For 12 crystals of three elements we calculated the net spin moment per atom and density of states near the Fermi level with PBE+rVV10L, using VASP 6.6.1. The results are collected in the table below. All calculations were carried out on structures relaxed beforehand with PBEsol. The column for mean atomic mass requires no calculation, since it is fixed by the formula of each crystal.

```
crystal         structure  net moment per atom (μB)  mean atomic mass (u)  DOS within 0.2 eV of the Fermi level (states/eV per atom)
RuPbO3   cubic perovskite                      0.30                 71.25                                                        0.5
TiVO4                Cmmm                      0.17                 27.13                                                        0.5
TiTaO4               Cmmm                      0.11                 48.80                                                        0.5
K3CoF6              Fm-3m                      0.40                 29.02                                                        0.8
YScFe4              F-43m                      0.91                 59.54                                                        0.8
SrRuO3               Imma                      0.38                 47.34                                                        0.4
BaCoO3           P6_3/mmc                      0.20                 48.85                                                        0.5
CrFeGe              P-62m                      0.92                 60.16                                                        0.8
Mn2AlCu              Pmmm                      1.35                 50.10                                                        0.8
VWO5                 Amm2                      0.11                 44.97                                                        0.3
NbVO4                Cmmm                      0.30                 34.64                                                        0.5
BaRuO3   cubic perovskite                      0.33                 57.28                                                        0.5
```

A higher density of states near the Fermi level is, on the whole, accompanied by a larger net spin moment per atom. This tendency is not without exceptions. TiVO4 has a higher density of states near the Fermi level than SrRuO3 (0.5 states/eV per atom against 0.4 states/eV per atom), yet its net spin moment per atom is smaller (0.17 μB against 0.38 μB). Crystals that contain oxygen, of which there are 8, show a mean net spin moment per atom of 0.24 μB, against 0.90 μB for the rest of the table.